### Record of formation energy, band gap and effective hole mass for crystals that contain bromine

Runs in VASP with PBE gave the formation energy, band gap and effective hole mass of the 18 crystals that contain bromine listed in the table. The mean atomic mass in the table was not calculated in these runs. It follows from the formula.

| crystal | structure | formation energy (eV/atom) | band gap (eV) | mean atomic mass (u) | hole mass (mₑ) |
|---|---|---|---|---|---|
| Li4BrCl3 | R-3m | −1.7791 | 5.074 | 26.8 | 0.892 |
| Y4Br3ClO4 | I4mm | −3.0182 | 4.681 | 57.9 | 1.028 |
| Na4Br3F | Pm-3m | −1.7988 | 4.163 | 43.8 | 1.865 |
| CsK3Br4 | Im-3m | −1.7574 | 3.815 | 71.2 | 1.447 |
| RbZn2BBr2O3 | R32 | −1.7866 | 3.623 | 48.3 | 2.143 |
| Rb2SrPbBr6 | P2_1/c | −1.7363 | 2.658 | 94.5 | 0.509 |
| SrLi4Te2Br2 | P4/mmm | −1.3075 | 2.303 | 58.9 | 1.281 |
| Cs2CdPbBr2Cl4 | P4/mmm | −1.4702 | 1.869 | 88.7 | 0.370 |
| CsRbPb2Br6 | P4/mmm | −1.3602 | 1.782 | 111.2 | 0.181 |
| In2Ag4BrCl5 | P3m1 | −0.5489 | 1.485 | 76.5 | 1.087 |
| CsGeI2Br | Fmmm | −0.9788 | 1.424 | 107.8 | 0.345 |
| LiInBr2 | P4/mmm | −0.9935 | 1.208 | 70.4 | 0.780 |
| K2SnPbBr6 | P4/mmm | −1.2443 | 1.040 | 88.4 | 0.112 |
| Cs2Au2Br5Cl | Fmm2 | −1.0103 | 0.793 | 109.5 | 0.266 |
| CsSnBr2Cl | P4/mmm | −1.3703 | 0.678 | 89.4 | 0.081 |
| Cs4NbBiBr12 | R-3m | −1.4110 | 0.481 | 99.6 | 2.610 |
| Cs2Sn2I3Br3 | Pmmm | −1.1782 | 0.425 | 112.4 | 0.057 |
| Bi4PBrO4 | C2/m | −0.8925 | 0.419 | 101.1 | 0.560 |

- At the top of the range for band gap stood Li4BrCl3 with 5.074 eV, and at the bottom stood Bi4PBrO4 with 0.419 eV.
- In most cases, a crystal with a larger band gap showed a lower mean atomic mass.
- Rb2SrPbBr6 and LiInBr2 were one exception. Although Rb2SrPbBr6 had the larger band gap (2.658 eV, against 1.208 eV for LiInBr2), its mean atomic mass of 94.5 u was higher than the 70.4 u of LiInBr2.
- The 3 crystals that contain tin had a mean band gap of 0.714 eV. The others had a mean of 2.385 eV.